Maximum atomic spin moments for a set of crystals that contain manganese

For 10 crystals that contain manganese, we calculated maximum atomic spin moments with revTPSS, using VASP 6.6.1. The results are given in the following table. Structural relaxation had been done separately, with PBE, prior to the calculations reported here. Unlike the other columns, the mean atomic mass is taken from the formula and not from the calculations.

```
crystal,structure,mean atomic mass (u),max. spin moment of an atom (μB)
Ti2NbMn3P6,P-31m,44.9,2.63
MnO2,Pnma,29.0,2.67
Mn2Co3Pt3,P-4m2,109.0,3.56
Mn2ZnCd,P4/mmm,71.9,3.35
MnPC,Pmm2,32.6,3.22
Mn2In8CuAu,P422,107.4,3.47
Mn2ZnAu,P4/mmm,93.1,3.74
MnCoPd3Pt3,P-4m2,127.3,3.84
Mn3GeC,Pm-3m,49.9,1.01
MnSi,P2_13,41.5,1.06
```

The largest maximum atomic spin moment in the table belongs to MnCoPd3Pt3, at 3.84 μB, and the smallest to Mn3GeC, at 1.01 μB. The mean atomic mass and the maximum atomic spin moment tend to rise together: a higher mean atomic mass usually comes with a larger maximum atomic spin moment. Not every pair follows the rule. For Mn3GeC the mean atomic mass is 49.9 u and for MnO2 it is 29.0 u, yet the maximum atomic spin moment of Mn3GeC (1.01 μB) is smaller than that of MnO2 (2.67 μB). Calculations of this kind do not show whether all of these crystals can be made, and some of them exist only on paper.